For each of 14 crystals that contain carbon, the table gives shear modulus, elastic constant C44 and maximum zone-centre phonon frequency without LO shift. Values are results of GFN1-xTB calculations carried out with tblite 0.8.0.

| crystal | structure | shear modulus (GPa) | C44 (GPa) | max. phonon at Γ, no LO shift (cm⁻¹) |
|---|---|---|---|---|
| Ge3C | P-3m1 | 30.37 | 35 | 536 |
| Si5Ge3SnC3 | P3m1 | 41.50 | 27 | 762 |
| Si5Ge3PbC3 | P3m1 | 43.93 | 31 | 761 |
| HfSi4C5 | P3m1 | 45.05 | 7 | 852 |
| Si7GeSnC7 | P3m1 | 93.41 | 66 | 855 |
| VSi5C6 | P-4m2 | 97.62 | 103 | 788 |
| VC | rock salt | 115.40 | 98 | 434 |
| V3WC4 | P-3m1 | 116.85 | 97 | 582 |
| Si4SnC5 | I-4 | 120.29 | 157 | 784 |
| SiC | P-6m2 | 121.49 | 95 | 835 |
| Si4GeC5 | P3m1 | 129.76 | 110 | 768 |
| Ti4VC5 | R-3m | 132.23 | 134 | 618 |
| GeSnC14 | P-42m | 227.47 | 263 | 1298 |
| GeSnC14 | P-4m2 | 227.92 | 264 | 1299 |

A higher shear modulus mostly goes with a higher elastic constant C44 in this set. HfSi4C5 and Ge3C do not follow this tendency. HfSi4C5 has the higher shear modulus (45.05 GPa against 30.37 GPa), but its elastic constant C44 (7 GPa) is lower than that of Ge3C (35 GPa).